### Defect formation energy and maximum gap near the Fermi level of point defects in crystals that contain phosphorus

This table covers 9 point defects in crystals that contain phosphorus. For each, the defect formation energy and maximum gap near the Fermi level were computed with PBE. CP2K was used.

```
crystal     crystal structure                                                                  defect  defect formation energy (eV)  max. gap near the Fermi level (eV)
Al3As2P                  P3m1                        P-on-As antisite (site 1 of 2), cell of 54 atoms                         −0.36                                 1.5
Al5As3P2                  R3m                              Al vacancy (site 3 of 5), cell of 69 atoms                          4.88                                 1.3
AlGa3AsP3                 R3m                              Ga vacancy (site 3 of 3), cell of 31 atoms                          4.15                                 1.0
InP               zinc blende                                             P vacancy, cell of 31 atoms                          2.04                                 0.8
ZnGeP2                  I-42d                                      P-on-Ge antisite, cell of 32 atoms                          1.26                                 0.7
Al2In2As3P               Fmm2                              As vacancy (site 2 of 2), cell of 39 atoms                          2.95                                 0.7
In4As3P                 P-43m                                             P vacancy, cell of 31 atoms                          2.48                                 0.5
GaP                      R-3m  P vacancy, +0.75% biaxial strain in the (0001) plane, cell of 27 atoms                          2.40                                 0.4
Ga4AsP3                  Amm2                               P vacancy (site 1 of 2), cell of 31 atoms                          3.08                                 0.4
```

Between maximum gap near the Fermi level and defect formation energy, no clear connection appears in this table. The crystals that contain aluminium number 4. A mean maximum gap near the Fermi level of 1.1 eV is found for them, against 0.6 eV for the rest.